## Aluminium vacancies and their maximum shift of a host atom and outward shift of the neighbours

So what's in the table: 19 aluminium vacancies, with maximum shift of a host atom and outward shift of the neighbours for each, worked out using PET-OMat-S in UPET 0.3.1.

\begin{tabular}{lrrrr}
\hline
crystal & crystal structure & defect & max. shift of a host atom (Å) & mean outward shift of neighbours (Å) \\
\hline
Al6Ni2IrRu3 & P4mm & Al vacancy (next to 6 Al, 2 Ir, 2 Ni and 4 Ru), cell of 23 atoms & 0.1 & -0.022 \\
GaAlP2 & P-4m2 & Al vacancy, cell of 31 atoms & 0.1 & -0.092 \\
SrAl4 & I4/mmm & Al vacancy (4-fold site), cell of 24 atoms & 0.1 & -0.070 \\
AlTlNi6N2 & P4/mmm & Al vacancy, cell of 39 atoms & 0.1 & 0.089 \\
Al3NiPtIr & P4mm & Al vacancy (next to 6 Al, 4 Ir and 4 Ni), cell of 23 atoms & 0.1 & -0.019 \\
AlAs & zinc blende & Al vacancy, cell of 53 atoms & 0.1 & -0.119 \\
Al6As5P & P3m1 & Al vacancy (site 6 of 6), cell of 47 atoms & 0.2 & -0.061 \\
AlCuSe2 & I-42d & Al vacancy, cell of 31 atoms & 0.2 & -0.093 \\
AlGa2N3 & P6\_3mc & Al vacancy, cell of 47 atoms & 0.2 & 0.220 \\
Al5InN6 & R3 & Al vacancy (site 2 of 3), cell of 23 atoms & 0.2 & 0.243 \\
Ga3AlAs4 & P-43m & Al vacancy, cell of 63 atoms & 0.3 & -0.272 \\
GaAlAs2 & Cm & Al vacancy (site 2 of 2), cell of 31 atoms & 0.3 & -0.097 \\
Al4Ga2Sb5As & P3m1 & Al vacancy (site 2 of 4), cell of 35 atoms & 0.3 & -0.275 \\
Sc2AlInN4 & P-4m2 & Al vacancy, cell of 31 atoms & 0.3 & 0.333 \\
AlInO3 & C2/m & Al vacancy, cell of 29 atoms & 0.3 & 0.179 \\
InAlN2 & P3m1 & Al vacancy, +1.6\% biaxial strain in the (0001) plane, cell of 35 atoms & 0.4 & 0.374 \\
Al6Sb3AsP2 & Pmm2 & Al vacancy (site 6 of 6), cell of 47 atoms & 0.5 & -0.230 \\
Al2GaBAs4 & Cm & Al vacancy (site 1 of 2), cell of 31 atoms & 0.5 & -0.083 \\
Na2AlNiF7 & Imma & Al vacancy, cell of 43 atoms & 0.9 & 0.441 \\
\hline
\end{tabular}

Between outward shift of the neighbours and maximum shift of a host atom there's no clear relation in this table. The 4 crystals that contain indium have a mean outward shift of the neighbours of 0.282 Å, the rest -0.046 Å. The range of outward shift of the neighbours runs from -0.275 Å for the Al vacancy in Al4Ga2Sb5As up to 0.441 Å for the Al vacancy in Na2AlNiF7.